Calculations with GPAW 26.7.0 at the PBEsol level yielded the band gap, work function and mean nearest-neighbour distance reported below for 14 films with (100) faces that contain tellurium.

```
crystal            crystal structure                     film  band gap (eV)  work function (eV)  mean nearest-neighbour distance (Å)
TeSe(100)                         C2                    5.6 Å            0.0                 5.4                                2.766
GePbTe2(100)                       –  12 Å, Pb at the surface            0.0                 5.3                                2.952
Y2TeO2(100)                   I4/mmm                    9.7 Å            0.0                 3.4                                2.374
La2Sb2PTe(100)                     –    9 Å, P at the surface            0.0                 4.3                                2.860
Te(100)                         Cmmm                    4.5 Å            0.0                 4.4                                2.930
TaTe4(100)                    P4/mcc                   13.0 Å            0.0                 4.8                                2.870
ZnNiAs2Te2(100)               Pmn2_1                    6.5 Å            0.0                 4.5                                2.416
Ge3Sn3Te2O10(100)                  –  10 Å, Te at the surface            0.0                 4.7                                2.047
CuTe2I(100)                   P2_1/c                    7.9 Å            0.0                 4.8                                2.525
LiSbTe2(100)                 P-42_1m                    3.7 Å            0.0                 5.0                                2.773
AuBiTe4(100)                    P2/m                   11.7 Å            0.0                 4.9                                2.788
HfWTe8(100)                     P422                   13.0 Å            0.0                 4.8                                2.829
TiWTe8(100)                     P422                   12.9 Å            0.0                 4.8                                2.818
Cu2GeTe3(100)                   Imm2                    6.4 Å            0.0                 5.1                                2.512
```

The mean nearest-neighbour distance is largest for GePbTe2(100) (2.952 Å) and smallest for Ge3Sn3Te2O10(100) (2.047 Å). The work function does not follow the mean nearest-neighbour distance in any evident way across this set.